For 10 crystals of space group Cm, the density, mean nearest-neighbour distance and minimum direct gap were computed at the r2SCAN level in VASP 6.6.1 and are listed here.

| crystal | density (g/cm³) | mean nearest-neighbour distance (Å) | minimum direct gap (eV) |
|---|---|---|---|
| ZnBeHgTe3 | 6.4 | 2.552 | 1.347 |
| Cd5Te3Se2 | 5.6 | 2.732 | 0.960 |
| Zn5Te4Se | 5.6 | 2.573 | 1.640 |
| Cd4Te3S | 5.5 | 2.698 | 0.819 |
| Sc3Al3In2N8 | 5.4 | 2.082 | 2.294 |
| ZnCd3Se2S2 | 5.1 | 2.472 | 1.409 |
| Al3In2BN6 | 5.1 | 1.822 | 2.022 |
| Sc3Al3Ga2N8 | 4.9 | 2.045 | 2.045 |
| In4BP5 | 4.6 | 2.330 | 0.851 |
| KPH2SeO3 | 2.8 | 1.525 | 4.642 |

ZnBeHgTe3 came out with the highest density, 6.4 g/cm³, while KPH2SeO3 had the lowest density, 2.8 g/cm³. Crystals with a larger mean nearest-neighbour distance mostly had a higher density as well, though not in every case. In4BP5 and Al3In2BN6 went against the tendency. The mean nearest-neighbour distance was larger for In4BP5 (2.330 Å) than for Al3In2BN6 (1.822 Å), while the density of In4BP5 (4.6 g/cm³) was lower than that of Al3In2BN6 (5.1 g/cm³).